Band gap and effective electron mass of crystals of three elements

This table covers 7 crystals of three elements. Its columns give the band gap and effective electron mass, computed with mBJ using VASP. The structures were relaxed beforehand. That was done with r2SCAN.

```
crystal            band gap (eV)  electron mass (mₑ)
HfGeO4 (I4_1/a)             6.25                 0.9
CaZnO2 (I4_1/amd)           4.29                 0.4
KInTe2 (I4/mcm)             1.65                 0.4
Al2CdSe4 (I-4)              3.13                 0.3
GeSn3Se4 (Imma)             0.73                 0.2
ZnCd4Se5 (I-4m2)            2.00                 0.2
AlInSe3 (R-3)               1.02                 0.1
```

The effective electron mass and the band gap tend to move together. A larger effective electron mass usually comes with a larger band gap. There can be exceptions. Compare KInTe2 with Al2CdSe4. The effective electron mass is 0.4 mₑ for KInTe2 and 0.3 mₑ for Al2CdSe4. The band gap is 1.65 eV for KInTe2 and 3.13 eV for Al2CdSe4. So here the trend breaks, since the band gap of KInTe2 is smaller. HfGeO4 has the largest effective electron mass here, 0.9 mₑ. AlInSe3 has the smallest, 0.1 mₑ. Look at the 4 crystals that contain selenium. On average their effective electron mass is 0.2 mₑ. For the rest it is 0.6 mₑ.